# Volume per atom and maximum zone-centre phonon frequency without LO shift across a set of crystals of space group Pmm2

Calculated with PET-MAD-S 1.6 in UPET, the volume per atom and maximum zone-centre phonon frequency without LO shift of 11 crystals of space group Pmm2 are collected in the table below.

| crystal | volume per atom (Å³) | max. phonon at Γ, no LO shift (cm⁻¹) |
|---|---|---|
| Ga2In2Sb3As | 30.2 | 221.12 |
| Mg3Zn5Te8 | 30.4 | 277.73 |
| BaCaPd2Si2 | 23.7 | 347.08 |
| KLaAl2Ge2 | 25.1 | 382.30 |
| HfTa2NbSi4 | 16.4 | 403.68 |
| Al4As3P | 22.3 | 412.16 |
| AlBSbAs | 20.6 | 564.31 |
| TaNb3C4 | 11.6 | 641.27 |
| Ti2Mo2CN3 | 9.9 | 677.83 |
| SiC | 10.6 | 947.13 |
| W3SeO12 | 13.5 | 1038.16 |

The maximum zone-centre phonon frequency without LO shift ranges from 221.12 cm⁻¹ for Ga2In2Sb3As to 1038.16 cm⁻¹ for W3SeO12. Where the maximum zone-centre phonon frequency without LO shift is higher, the volume per atom is usually smaller.

Compare W3SeO12 and Ti2Mo2CN3. Although the maximum zone-centre phonon frequency without LO shift of W3SeO12 is higher (1038.16 cm⁻¹ against 677.83 cm⁻¹), its volume per atom (13.5 Å³) is larger than the 9.9 Å³ of Ti2Mo2CN3. On average, the maximum zone-centre phonon frequency without LO shift is 755.41 cm⁻¹ for the 3 crystals that contain carbon and 455.82 cm⁻¹ for the rest.